### Results for films with (010) faces that contain oxygen: mean nearest-neighbour distance, electron affinity and minimum direct gap

We calculate the mean nearest-neighbour distance, electron affinity and minimum direct gap of 12 films with (010) faces that contain oxygen with r2SCAN, using VASP 6.6.1, and collect the values in the table below.

```
crystal         crystal structure    film  mean nearest-neighbour distance (Å)  electron affinity (eV)  minimum direct gap (eV)
YNbO4(010)                   Imm2  13.2 Å                                 1.93                    2.68                    4.223
LaCO(010)                    C2/m   4.0 Å                                 1.90                    1.17                    4.078
MgHf2O5(010)                 Cmcm  10.3 Å                                 1.97                    3.37                    4.030
Ba2TaBiO6(010)               C2/m   6.1 Å                                 2.10                    2.08                    3.443
LaLuO3(010)                P2_1/m   5.6 Å                                 2.18                    1.12                    2.990
HfSnO4(010)                P2_1/c   4.8 Å                                 1.97                    5.15                    2.945
MgZnO2(010)                    Cm   6.5 Å                                 1.91                    3.22                    2.613
Nb2O5(010)                   Pmmn  19.5 Å                                 1.86                    4.46                    2.217
Ti2N2O(010)                    Cc   5.1 Å                                 1.87                    4.15                    1.939
ZrGeO4(010)                  Cmmm  10.0 Å                                 1.94                    5.99                    1.256
ZnCdO2(010)                    Cm   6.8 Å                                 1.97                    4.77                    1.228
Au2O3(010)                   Fdd2  12.8 Å                                 1.98                    6.28                    0.494
```

The electron affinity and the minimum direct gap largely run against each other: a larger electron affinity usually comes with a smaller minimum direct gap. The tendency does not hold for YNbO4(010) and LaLuO3(010). With 2.68 eV against 1.12 eV, YNbO4(010) has the larger electron affinity, yet its minimum direct gap is larger: 4.223 eV against 2.990 eV. Au2O3(010) has the largest electron affinity in the table, 6.28 eV, and LaLuO3(010) has the smallest, 1.12 eV.